The 11 films that contain cadmium in this table are compared by density of states near the Fermi level, mean nearest-neighbour distance and work function. The calculations used PBE and were run in the unnamed plane-wave code.

```
crystal         crystal structure                     film  DOS within 0.2 eV of the Fermi level (states/eV per atom)  mean nearest-neighbour distance (Å)  work function (eV)
Hf4CdPd(100)                 C2/m                    5.9 Å                                                        2.2                                 2.90                 3.8
ZrHf3CdPt(100)                  –  12 Å, Zr at the surface                                                        1.3                                 2.88                 4.0
Cd2Ni3Sn2(110)               C2/m                    8.0 Å                                                        0.7                                 2.53                 4.1
Hf3NbCdPt(100)                  –  12 Å, Nb at the surface                                                        1.1                                 2.78                 4.1
MnZn2CdO4(110)                  –   9 Å, Mn at the surface                                                        0.1                                 2.15                 4.1
Hf4CdPt(100)                    –  12 Å, Hf at the surface                                                        1.2                                 2.83                 4.2
Hf2Cd(001)                 I4/mmm                   13.7 Å                                                        1.2                                 3.07                 4.2
InCd2Te3(001)                   –   9 Å, Cd at the surface                                                        0.4                                 3.04                 4.4
Cd2TeSe(110)                    –   8 Å, Te at the surface                                                        0.3                                 2.81                 4.7
CdSnTe3(11-20)                R3m                    6.6 Å                                                        0.5                                 2.81                 4.8
CdSe(110)                       –   8 Å, Se at the surface                                                        0.1                                 2.69                 5.0
```

In most of the table, where the density of states near the Fermi level is higher, the work function is smaller. The tendency does not hold for CdSnTe3(11-20) and MnZn2CdO4(110). The density of states near the Fermi level of CdSnTe3(11-20), 0.5 states/eV per atom, is higher than that of MnZn2CdO4(110), 0.1 states/eV per atom, but its work function, 4.8 eV, is larger than the 4.1 eV of MnZn2CdO4(110).